**Longitudinal speed of sound, Debye temperature, Young's modulus and Poisson's ratio for a set of crystals of two elements**

Calculations with GFN1-xTB in tblite provided the longitudinal speed of sound, Debye temperature, Young's modulus and Poisson's ratio of 8 crystals of two elements, which are summarized in the table below.

| crystal | structure | longitudinal speed of sound (km/s) | elastic Debye temperature (K) | Young's modulus (GPa) | Poisson's ratio |
|---|---|---|---|---|---|
| GeC | zinc blende | 7.32 | 623 | 265.14 | 0.222 |
| WSe2 | Pa-3 | 6.20 | 305 | 162.14 | 0.410 |
| Si5Ge3 | P-43m | 6.42 | 416 | 105.42 | 0.278 |
| Si7Sn | Amm2 | 6.82 | 435 | 101.78 | 0.288 |
| Si5Sn | P2_1/m | 6.61 | 414 | 100.94 | 0.296 |
| ZrS2 | fluorite | 5.31 | 321 | 77.74 | 0.338 |
| Ge3Sn | Cm | 4.46 | 261 | 75.99 | 0.313 |
| AgBr | rock salt | 3.34 | 152 | 30.51 | 0.407 |

When the crystals are compared pairwise, the one with the higher Young's modulus mostly has the higher longitudinal speed of sound too. Against this trend, WSe2 has a higher Young's modulus than Si7Sn (162.14 GPa versus 101.78 GPa), and still the longitudinal speed of sound of WSe2 is lower: 6.20 km/s against 6.82 km/s. At the upper end of the Young's modulus column stands GeC with 265.14 GPa. At the lower end stands AgBr with 30.51 GPa.